For 19 crystals with the zinc-blende structure, the formation energy, Fermi velocity and mean nearest-neighbour distance were calculated with PBEsol using VASP 6.6.1, and the results are given in the table.

| crystal | formation energy (eV/atom) | mean Fermi velocity (×10⁵ m/s) | mean nearest-neighbour distance (Å) |
|---|---|---|---|
| InTe | -0.020 | 4.03 | 3.00 |
| LuTe | -0.668 | 5.08 | 2.87 |
| AsTe | 0.472 | 7.05 | 2.83 |
| NaS | -0.015 | 1.22 | 2.71 |
| GaSe | -0.161 | 4.03 | 2.63 |
| InSi | 0.492 | 7.03 | 2.60 |
| PdTe | -0.111 | 7.51 | 2.57 |
| PtSb | -0.056 | 8.10 | 2.57 |
| AgSe | 0.125 | 5.25 | 2.53 |
| NiSb | 0.229 | 7.02 | 2.43 |
| PdSe | -0.073 | 6.44 | 2.43 |
| GaSi | 0.318 | 7.70 | 2.42 |
| PtSi | -0.360 | 9.57 | 2.33 |
| IrSi | -0.093 | 8.37 | 2.30 |
| FeSi | 0.749 | 1.98 | 2.21 |
| CoSi | 0.382 | 5.80 | 2.18 |
| TiN | -1.575 | 5.11 | 1.97 |
| LiO | -0.741 | 1.67 | 1.90 |
| CoN | -0.063 | 5.06 | 1.82 |

- The mean nearest-neighbour distance and the formation energy do not appear to be related in any systematic way here.
- The largest mean nearest-neighbour distance in the table is found for InTe (3.00 Å), and the smallest mean nearest-neighbour distance for CoN (1.82 Å).
- For LuTe and AsTe, the mean nearest-neighbour distance is almost identical (2.87 Å against 2.83 Å), whereas the formation energy differs clearly (-0.668 eV/atom against 0.472 eV/atom).